### Table of crystals that contain tin with their density, bulk modulus and transverse speed of sound

Below you'll find density, bulk modulus and transverse speed of sound for 11 crystals that contain tin. These are calculated values (MACE-MPA-0, run in MACE).

```
crystal      structure  density (g/cm³)  bulk modulus (GPa)  transverse speed of sound (km/s)
Ti4Pt4SnPb3      P-43m             11.3                 118                              1.83
WSnO4           P4/mmm              9.4                 265                              3.12
In2Au2SnSb        Amm2              9.3                  60                              1.00
CrCoSn2           P2/m              8.0                  99                              2.53
LiTiSnBiO6          R3              6.4                 110                              2.84
Ti6AlSnC2        Fm-3m              5.2                 147                              3.90
Y2GeSnO7            Cm              4.7                  96                              2.71
Si3Ge3Sn2           Cm              4.5                  65                              2.54
Si6GeSn2C3          Cm              4.1                  91                              2.98
Li2SnO3         Cmc2_1              4.0                  54                              2.60
CsKSnCl6         F-43m              2.9                   7                              1.28
```

- Ti4Pt4SnPb3 has the highest density in the table (11.3 g/cm³), and CsKSnCl6 has the lowest density (2.9 g/cm³).
- Crystals with a higher density mostly have a higher bulk modulus as well, though not in every case.
- A case that breaks the pattern is In2Au2SnSb. Its density is higher than that of Ti6AlSnC2 (9.3 g/cm³ vs. 5.2 g/cm³), and still its bulk modulus is lower, 60 GPa against 147 GPa for Ti6AlSnC2.
- The mean density is 4.4 g/cm³ among the 3 crystals that contain germanium and 7.1 g/cm³ among the remaining ones.
- With 9.4 g/cm³ and 9.3 g/cm³, WSnO4 and In2Au2SnSb are almost level in density. Their bulk modulus is another matter: 265 GPa against 60 GPa.